# Comparing minimum direct gaps across crystals of space group C2/m

We calculated minimum direct gaps for 7 crystals of space group C2/m. The method was PBE and the program was GPAW 26.7.0. The results are collected in the table below. The atomic positions and cell shapes had already been relaxed with PBEsol. The present calculations start from those structures. The mean atomic mass follows from the formula alone. No calculation of the crystal is needed for it.

| crystal | mean atomic mass (u) | minimum direct gap (eV) |
|---|---|---|
| LiNbO3 | 29.6 | 3.75 |
| HfCdO3 | 67.8 | 2.67 |
| SiO2 | 20.0 | 5.86 |
| CdSn2PbS4 | 85.7 | 0.71 |
| InPOF5 | 32.1 | 3.02 |
| InSbOF5 | 43.4 | 1.06 |
| InAsOF5 | 37.6 | 1.57 |

Compare the columns for mean atomic mass and minimum direct gap. Where the mean atomic mass is higher, the minimum direct gap is mostly smaller. Not every pair fits. Compare HfCdO3 (mean atomic mass 67.8 u, minimum direct gap 2.67 eV) with InSbOF5 (mean atomic mass 43.4 u, minimum direct gap 1.06 eV). The mean atomic mass is higher for HfCdO3, and yet the minimum direct gap is larger. The largest minimum direct gap in this set belongs to SiO2, and the smallest minimum direct gap belongs to CdSn2PbS4. Their values are 5.86 eV and 0.71 eV. The series InPOF5 3.02 eV, InAsOF5 1.57 eV, InSbOF5 1.06 eV follows one element down its group. Step by step, the minimum direct gap falls.